Crystals of space group P3_221: mean nearest-neighbour distances

For 8 crystals of space group P3_221, mean nearest-neighbour distances as calculated with MACE-MPA-0+D3(BJ) using MACE. The mean atomic mass is not a calculated result. It follows from the formula.

```
crystal	mean nearest-neighbour distance (Å)	mean atomic mass (u)
TiO2	1.8253	26.6
Se	2.3850	79.0
SiO2	1.6240	20.0
GeS2	2.2406	45.6
HgO	2.0774	108.3
CdTe	2.8511	120.0
SnO2	1.9609	50.2
GeO2	1.7588	34.9
```

Mean atomic mass and mean nearest-neighbour distance tend to rise together in this table. Against the trend, HgO has a higher mean atomic mass than Se, 108.3 u against 79.0 u, while its mean nearest-neighbour distance of 2.0774 Å is smaller than the 2.3850 Å of Se.

CdTe has the largest mean nearest-neighbour distance (2.8511 Å), and SiO2 has the smallest mean nearest-neighbour distance (1.6240 Å). SiO2 1.6240 Å, GeO2 1.7588 Å, SnO2 1.9609 Å: only one element changes, down a group, and mean nearest-neighbour distance increases each time.